### Zinc-doped crystals, with calculated distance to the site's neighbours and change in volume per atom

Calculations with PET-OMat-S in UPET 0.3.1 gave the distance to the site's neighbours and change in volume per atom of 8 zinc-doped crystals, which are collected in the table.

\begin{tabular}{lrrrr}
\hline
crystal & crystal structure & defect & mean distance to neighbours (Å) & change in volume (\%) \\
\hline
Sc3InN & Pm-3m & Zn-doped, cell of 35 atoms & 3.12 & -0.572 \\
ThIr & Cmcm & Zn-doped, cell of 24 atoms & 3.08 & 0.890 \\
LuInAu2 & Heusler & Zn-doped, cell of 32 atoms & 3.00 & -0.082 \\
Cr2AlC & P6\_3/mmc & Zn-doped, cell of 32 atoms & 2.76 & -0.018 \\
Co & hcp & Zn-doped, cell of 36 atoms & 2.52 & 0.688 \\
FeCo2Si & Heusler & Zn-doped, cell of 32 atoms & 2.47 & 0.143 \\
AlGa4As5 & R3m & Zn-doped, cell of 30 atoms & 2.47 & -0.270 \\
LiMgVO4 & Cmcm & Zn-doped, cell of 28 atoms & 2.01 & 0.535 \\
\hline
\end{tabular}

Among these crystals the distance to the site's neighbours is largest for Zn-doped Sc3InN (3.12 Å) and smallest for Zn-doped LiMgVO4 (2.01 Å). No clear connection between the change in volume per atom and the distance to the site's neighbours is apparent in these data.